# A table of band gaps for crystals of space group P-6 that contain germanium

We calculated the band gaps of 6 crystals of space group P-6 that contain germanium with r2SCAN+rVV10, using VASP 6.6.1. The table shows the results. Before these calculations, the structures were relaxed with a different method, r2SCAN. The mean atomic mass is taken from the formula, so it is not an output of the calculations.

| crystal | mean atomic mass (u) | band gap (eV) |
|---|---|---|
| ZrPd12Si3Ge2 | 88.77 | 0.000 |
| Pd4SiGe | 87.73 | 0.000 |
| Ge3Sn3N8 | 49.01 | 1.128 |
| Zr3Ge3N8 | 43.12 | 1.889 |
| Hf3Ge3N8 | 61.82 | 2.006 |
| Si3Ge3N8 | 29.59 | 3.723 |

As a tendency, the mean atomic mass decreases as the band gap increases, so crystals with a larger band gap mostly show a lower mean atomic mass. The tendency does not hold for Hf3Ge3N8 and Ge3Sn3N8. Although the band gap of Hf3Ge3N8 is larger (2.006 eV against 1.128 eV), its mean atomic mass is higher (61.82 u against 49.01 u).